# Work function, density of states near the Fermi level and mean nearest-neighbour distance for a set of films with (001) faces

The table below lists the work function, density of states near the Fermi level and mean nearest-neighbour distance of 12 films with (001) faces, calculated with LDA in CP2K.

```
crystal,crystal structure,film,work function (eV),DOS within 0.2 eV of the Fermi level (states/eV per atom),mean nearest-neighbour distance (Å)
AlIn2As3(001),–,"8 Å, In at the surface",4.50,0.43,2.65
InAs(001),–,"14 Å, As at the surface",4.70,0.63,2.74
Al3B2N5(001),–,"10 Å, B at the surface",7.40,0.10,1.76
TiN(001),rock salt,10.6 Å,3.23,0.40,2.04
GeSb(001),rock salt,11.4 Å,4.84,0.46,2.72
Al(001),–,"10 Å, Al at the surface",4.42,0.48,2.82
AlNi3Si2(001),–,"8 Å, Al at the surface",4.01,0.43,2.24
ZrB12(001),Fm-3m,7.4 Å,5.60,0.21,1.73
Cu(001),fcc,3.6 Å,5.12,0.33,2.44
Ni4Si3Ge(001),–,"11 Å, Ge at the surface",4.37,0.39,2.25
CuS2(001),Pa-3,5.7 Å,5.38,0.83,2.14
AlNi4Si3(001),–,"11 Å, Al at the surface",3.98,0.28,2.25
```

Work function ranges from 3.23 eV for TiN(001) up to 7.40 eV for Al3B2N5(001). Sorting by work function does not bring the mean nearest-neighbour distances into any recognisable pattern. Close in work function (4.42 eV vs. 4.37 eV), Al(001) and Ni4Si3Ge(001) still differ clearly in mean nearest-neighbour distance: 2.82 Å against 2.25 Å.